**Crystals of two elements and their minimum direct gaps**

The minimum direct gaps of 9 crystals of two elements were calculated with B3LYP in PySCF, and the results are collected in the following table. Prior to these calculations, all structures were relaxed with rev-vdW-DF2. The mean atomic mass is not a result of the calculations but follows directly from the chemical formula.

```
crystal           minimum direct gap (eV)  mean atomic mass (u)
MoS2 (P6_3/mmc)                     2.704                 53.36
WSe2 (P6_3/mmc)                     2.535                113.93
MoSe2 (P6_3/mmc)                    2.401                 84.63
GeS (Pnma)                          2.395                 52.34
WTe2 (P6_3/mmc)                     1.975                146.35
MoTe2 (P6_3/mmc)                    1.911                117.05
PbTe (rock salt)                    1.769                167.40
PbS (rock salt)                     1.568                119.63
PbSe (rock salt)                    1.474                143.09
```

No crystal in the table exceeds the minimum direct gap of MoS2 (2.704 eV), and none falls below that of PbSe (1.474 eV). A larger minimum direct gap is, for most entries, accompanied by a lower mean atomic mass. WSe2 and GeS run counter to this tendency. With 2.535 eV, WSe2 has a larger minimum direct gap than GeS with 2.395 eV, but a higher mean atomic mass: 113.93 u compared with 52.34 u. Among the entries, 3 crystals contain lead. Their mean minimum direct gap is 1.604 eV, against 2.320 eV for the rest of the table. Down the group, the minimum direct gap does not change monotonically: PbS 1.568 eV, PbSe 1.474 eV, PbTe 1.769 eV.